For 8 crystals of space group Pnma that contain tin we compute the formation energy and band gap with PBEsol in GPAW. The table gives the values.

```
crystal  formation energy (eV/atom)  band gap (eV)
SrSnO3                        -2.33          2.034
MgSnO3                        -2.11          2.229
SnPbO3                        -1.47          1.538
CsSnI3                        -1.15          1.921
SrCaSn                        -0.71          0.255
SrInSn                        -0.55          0.000
Sn2S3                         -0.47          0.396
AuSn                          -0.21          0.000
```

The table shows a tendency for the formation energy to decrease as the band gap increases. A comparison of MgSnO3 and SrSnO3 runs against this tendency. MgSnO3 has the larger band gap of the two (2.229 eV against 2.034 eV), while its formation energy (-2.11 eV/atom) is higher than that of SrSnO3 (-2.33 eV/atom).